Computed values of bulk modulus and formation energy in crystals that contain cobalt

Each row of the table is one of 10 crystals that contain cobalt. The columns hold bulk modulus and formation energy. These were obtained from calculations with PBE in CP2K.

| crystal | structure | bulk modulus (GPa) | formation energy (eV/atom) |
|---|---|---|---|
| CoSb2 | Pa-3 | 93.5 | 0.094 |
| CoNi3Sn4 | R3 | 102.0 | 0.123 |
| Al2Co | I4/mmm | 144.1 | -0.408 |
| AlCoCu2 | P2/m | 146.4 | -0.139 |
| Al2CoCu | P4/mmm | 150.3 | -0.403 |
| TiAlCoPt | Pmmm | 185.7 | -0.679 |
| Al2CoRu | Heusler | 189.6 | -0.616 |
| CoIrSi2 | P4/mmm | 231.7 | -0.272 |
| TaCo2Mo | Cmmm | 241.8 | 0.003 |
| NbCo3 | Cu3Au type | 243.3 | -0.133 |

In this table, the formation energy and the bulk modulus show no clear relation. For NbCo3, the bulk modulus is 243.3 GPa. No other crystal in the table reaches this value. At the other end, CoSb2 has the lowest bulk modulus, 93.5 GPa.